The table lists the effective electron mass and band gap of 8 crystals that contain zinc, calculated with LDA in Quantum ESPRESSO 7.5. Before these runs, PBEsol relaxes each crystal structure.

| crystal | structure | electron mass (mₑ) | band gap (eV) |
|---|---|---|---|
| Zn6CdHgS8 | P3m1 | 0.138 | 0.68 |
| Sr2ZnN2 | I4/mmm | 0.330 | 0.78 |
| ZnSiN2 | R3m | 0.243 | 0.80 |
| MgZn2Cd3Te6 | P31m | 0.080 | 0.91 |
| ZnSe | wurtzite | 0.086 | 1.13 |
| Zn2SeS | P-4m2 | 0.120 | 1.42 |
| Zn3Be2Se4S | I-4m2 | 0.164 | 1.79 |
| SrZnF4 | P4/mmm | 0.470 | 3.83 |

The table shows no clear relation between the effective electron mass and the band gap. SrZnF4 has the largest band gap in the table, at 3.83 eV, and Zn6CdHgS8 the smallest, at 0.68 eV.